**Volume per atom and density of elemental crystals**

Below are the volume per atom and density of 11 elemental crystals. All values were calculated with PBE+SOC using the unnamed code.

| crystal | structure | volume per atom (Å³) | density (g/cm³) |
|---|---|---|---|
| Cu | hcp | 12.0 | 8.8 |
| As | diamond | 28.5 | 4.4 |
| Re | bcc | 15.1 | 20.5 |
| K | fcc | 74.3 | 0.9 |
| Pb | hcp | 32.3 | 10.7 |
| Rb | hcp | 91.2 | 1.6 |
| W | fcc | 16.5 | 18.5 |
| Sb | diamond | 42.7 | 4.7 |
| Zn | fcc | 15.1 | 7.2 |
| Au | fcc | 17.8 | 18.4 |
| Ag | Pm-3m | 20.8 | 8.6 |

Re comes out on top for density with 20.5 g/cm³, while K sits at the bottom with 0.9 g/cm³. On the whole, the density goes down as the volume per atom goes up, although some crystals may not fit the trend. Compare Pb with Zn. The volume per atom is larger for Pb (32.3 Å³ against 15.1 Å³), but the density of Pb is higher (10.7 g/cm³ against 7.2 g/cm³). Although the atoms of Pb take up more room than those of Zn, Pb is denser. Its mean atomic mass of 207.2 u, compared with 65.4 u for Zn, more than makes up for the larger volume, and that is the whole explanation. The same happens with W and Cu. At 16.5 Å³, W has the larger volume per atom (12.0 Å³ for Cu), and still its density of 18.5 g/cm³ is higher than the 8.8 g/cm³ found for Cu. W has the larger volume per atom, yet it is the denser of the two. The reason is that its atoms are heavier on average, 183.8 u against 63.5 u for Cu. Since density is the mean atomic mass divided by the volume per atom, that accounts for it.